Computed elastic constant C44 and band gap of selected crystals that contain potassium

This brief collects calculated values of elastic constant C44 and band gap for 12 crystals that contain potassium. All calculations were done with LDA in VASP.

```
crystal       structure  C44 (GPa)  band gap (eV)
CsKHI              P4mm          0            2.7
KAg2BN2          I4/mmm          2            0.0
K2PdC2            P-3m1          6            1.3
K2S        antifluorite         10            2.3
KCl           CsCl type         12            5.1
KF            rock salt         13            6.3
K3NaS2            Fd-3m         16            1.7
KLi2BN2          I4/mmm         19            3.5
K2TaNbSe6        P4/mmm         22            0.0
K2TaNbS6         P4/mmm         31            0.0
KNbO3               R3m         48            1.8
K2TaNbO6         P4/mmm         98            1.6
```

At 98 GPa, the elastic constant C44 of K2TaNbO6 is the highest in the set. At the other end is CsKHI, with 0 GPa. In this table, the band gap and the elastic constant C44 show no clear relation to each other. Taking only the 4 crystals that contain niobium, the elastic constant C44 averages 50 GPa. The remaining crystals average 10 GPa.

The band gaps here come from LDA, which usually underestimates them compared with measurement.